For 10 point defects in crystals that contain aluminium, the outward shift of the neighbours and defect formation energy listed here come from calculations with PET-OMat-S, carried out in UPET.

```
crystal      crystal structure                                              defect  mean outward shift of neighbours (Å)  defect formation energy (eV)
Ga3AlAs4                 Pm-3m                 As-on-Al antisite, cell of 32 atoms                                  0.04                         0.694
AlGaIn2Sb4               P-4m2                 Al-on-Ga antisite, cell of 32 atoms                                  0.00                        -0.016
Al4Ga2Sb5As               P3m1   Ga-on-Al antisite (site 3 of 4), cell of 36 atoms                                  0.02                         0.192
GaAl3N4                   P3m1           N vacancy (site 4 of 4), cell of 31 atoms                                 -0.01                         4.659
AlAs                  wurtzite                        Al vacancy, cell of 35 atoms                                 -0.07                         3.105
Al5Co                     P2/m                 Al-on-Co antisite, cell of 36 atoms                                  0.07                         0.188
AlIn2Sb2P                 P3m1                 In-on-Al antisite, cell of 24 atoms                                  0.14                        -0.061
TbAl4                     Imma          Al vacancy (6-fold site), cell of 29 atoms                                 -0.10                         1.192
Al4Co3Ru                P4/mmm   Co-on-Al antisite (8-fold site), cell of 32 atoms                                 -0.01                         1.787
Nb2Al                 P6_3/mmc  Al-on-Nb antisite (11-fold site), cell of 36 atoms                                 -0.03                         0.670
```

Of all the crystals listed, the In-on-Al antisite in AlIn2Sb2P has the largest outward shift of the neighbours, namely 0.14 Å, and the Al vacancy in TbAl4 the smallest, namely -0.10 Å. There is a general trend linking the two properties. Crystals whose outward shift of the neighbours is larger mostly have a defect formation energy that is lower. Not every crystal follows suit. Although the N vacancy in GaAl3N4 exceeds the Al vacancy in TbAl4 in outward shift of the neighbours, with -0.01 Å against -0.10 Å, its defect formation energy of 4.659 eV is higher than that of the Al vacancy in TbAl4, which is 1.192 eV. The 3 crystals in the table that contain antimony have a mean outward shift of the neighbours of 0.05 Å, compared with -0.02 Å for the rest.